**Computed band gaps for crystals that contain magnesium**

The table lists the band gaps of 9 crystals that contain magnesium, calculated with LDA in FLEUR MaX-R8.1. The geometries come from a prior relaxation with rev-vdW-DF2. The mean atomic mass was obtained from the formula of each crystal, not calculated.

```
crystal     structure  band gap (eV)  mean atomic mass (u)
MgTl2C2         P-3m1          0.000                  91.4
MgCdSn2Se4       P2/m          0.000                  86.3
MgPbS2            R3m          1.128                  73.9
MgSnS2           P4mm          0.591                  51.8
NaMg2As2         R-3m          0.000                  44.3
MgSnO2         P4/nmm          1.776                  43.8
MgCdO2         P4/nmm          0.669                  42.2
MgCl2       CdI2 type          5.087                  31.7
MgO            P4/mmm          1.797                  20.2
```

A higher mean atomic mass mostly goes with a smaller band gap, though not in every case. MgPbS2 runs against this trend: its mean atomic mass is higher than that of NaMg2As2 (73.9 u against 44.3 u), yet its band gap is larger (1.128 eV against 0.000 eV). Band gaps from LDA are typically underestimated relative to measurement.